### Calculated volume per atom and density for crystals of space group Pm-3m

The volume per atom and density in this table come from PET-OMAD-S calculations in UPET and cover 16 crystals of space group Pm-3m. The mean atomic mass column comes from the chemical formula alone.

```
crystal   volume per atom (Å³)  density (g/cm³)  mean atomic mass (u)
Na4H3Cl                  17.37             1.56                 16.30
Li8TeS3                  16.76             2.31                 23.28
CsK3I4                   47.00             3.35                 94.73
CsRb3F4                  23.30             4.14                 58.16
Ti3AlN                   13.64             4.50                 36.92
Sc3TiN4                  10.57             4.69                 29.85
La3YS4                   23.44             5.61                 79.23
RbAg3Br4                 26.70             5.66                 91.09
Ni3IrSi8                 13.57             6.05                 49.41
CuAg3Br4                 21.86             6.71                 88.35
TiGa3N4                   9.51             6.83                 39.13
Sc4Bi3Sb                 25.67             7.51                116.07
La3TlC                   27.95             7.52                126.62
HfTi3CN3                 10.04             7.78                 47.02
CdPb3Te4                 32.00             8.07                155.55
Pb4Se3S                  27.78             8.20                137.22
```

Where the mean atomic mass is higher, the volume per atom is usually larger too. HfTi3CN3 does not fit the trend. Compared with Na4H3Cl, its mean atomic mass is higher (47.02 u against 16.30 u), while its volume per atom is smaller (10.04 Å³ against 17.37 Å³). The 4 crystals that contain nitrogen have a mean volume per atom of 10.94 Å³. The others average 25.28 Å³. The largest volume per atom in the table belongs to CsK3I4 (47.00 Å³), the smallest to TiGa3N4 (9.51 Å³).